The table below lists the density of states near the Fermi level, Fermi velocity and mean nearest-neighbour distance of 9 crystals that contain zirconium, calculated with PBE in CP2K.

| crystal | structure | DOS within 0.2 eV of the Fermi level (states/eV per atom) | mean Fermi velocity (×10⁵ m/s) | mean nearest-neighbour distance (Å) |
|---|---|---|---|---|
| ZrSiCN | P4/mmm | 0.16 | 10.802 | 2.174 |
| ZrH2 | I4/mmm | 0.21 | 4.410 | 2.078 |
| ZrNbN2 | P4/mmm | 0.45 | 8.303 | 2.253 |
| ZrMoGe2 | R-3m | 0.71 | 3.039 | 2.628 |
| ZrAl | Cmcm | 0.72 | 3.930 | 2.778 |
| ZrMoSiN | R3m | 0.73 | 2.987 | 2.300 |
| ZrTi | P-3m1 | 1.07 | 2.460 | 2.948 |
| ZrTi2 | P6/mmm | 1.13 | 2.432 | 2.828 |
| ZrHfAlNi | F-43m | 1.72 | 2.012 | 2.841 |

Crystals with a higher Fermi velocity mostly have a lower density of states near the Fermi level, though not in every case. Against the tendency, ZrNbN2 shows a higher Fermi velocity than ZrH2 (8.303 ×10⁵ m/s vs. 4.410 ×10⁵ m/s), while its density of states near the Fermi level is higher (0.45 states/eV per atom vs. 0.21 states/eV per atom).